**Calculated minimum direct gap and formation energy of crystals of four elements**

For 8 crystals of four elements, the minimum direct gap and formation energy were calculated in VASP with PBEsol, and the table collects the results. The mean atomic mass was not a calculated result but followed from the formula.

| crystal | mean atomic mass (u) | minimum direct gap (eV) | formation energy (eV/atom) |
|---|---|---|---|
| ZrSiGe2O8 (P3) | 33 | 4.369 | -2.3332 |
| HfSnN2F2 (P-4m2) | 61 | 1.724 | -1.6908 |
| K2WSnO6 (Fm-3m) | 48 | 2.876 | -2.0571 |
| SrSnPCl (R3m) | 68 | 1.251 | -1.2021 |
| CaZr2PbO6 (Cmmm) | 53 | 2.957 | -2.9569 |
| AlGa6As3P4 (R3m) | 57 | 0.967 | -0.3815 |
| YAlGa2N4 (C2/m) | 39 | 1.918 | -0.8033 |
| Cs2SnPbI6 (P4/m) | 135 | 0.739 | -1.1521 |

The smallest minimum direct gap in the table belonged to Cs2SnPbI6 (0.739 eV), the largest to ZrSiGe2O8 (4.369 eV). On the whole, the mean atomic mass fell as the minimum direct gap rose, though not in every case.

A counterexample was CaZr2PbO6 compared with YAlGa2N4. Its minimum direct gap of 2.957 eV exceeded the 1.918 eV of YAlGa2N4, but its mean atomic mass of 53 u was higher than the 39 u of YAlGa2N4. Taken as a group, the 3 crystals that contain oxygen averaged 3.401 eV in minimum direct gap, the remaining ones 1.320 eV. Calculations of this kind do not tell whether every crystal here can be made. Some of them exist only on paper.